# Mean nearest-neighbour distance and density for crystals of 5 elements

For 9 crystals of 5 elements, the mean nearest-neighbour distance and density were calculated in tblite 0.8.0 at the GFN1-xTB level and are listed in the table. Unlike the other columns, the mean atomic mass needs no calculation and follows from the formula.

```
crystal,mean nearest-neighbour distance (Å),density (g/cm³),mean atomic mass (u)
Ga5InSbAs2P3 (Pm),2.4541,4.7,69
Al2Ga4SbAs4P (C2),2.4562,4.6,65
AlGaIn2AsP3 (Cm),2.4151,4.3,62
Al4Ga2SbAs4P (C222),2.4181,4.2,58
Al2Ga2SbAsP2 (Cm),2.4201,4.1,57
AlGa3In4AsN7 (Pm),2.0907,5.7,54
Al3Ga6In2SbP12 (C2),2.4134,3.7,51
Al2Ga2AsP2N (Pm),2.2161,3.6,43
Al5GaAs3P2N (Cm),2.2578,3.5,42
```

Sorting by density roughly sorts by mean atomic mass too: a higher density mostly goes with a higher mean atomic mass. An exception appears with AlGa3In4AsN7, whose density of 5.7 g/cm³ exceeds that of AlGaIn2AsP3 (4.3 g/cm³). Its mean atomic mass, 54 u, is nevertheless lower than that of AlGaIn2AsP3, 62 u.

AlGaIn2AsP3 is less dense than AlGa3In4AsN7 even though its atoms are heavier. They take up more room, with a volume per atom of 23.74 Å³ against 15.77 Å³. Since density is mean atomic mass divided by volume per atom, this accounts for the difference. The 4 crystals that contain indium have a mean density of 4.6 g/cm³, the others one of 4.0 g/cm³.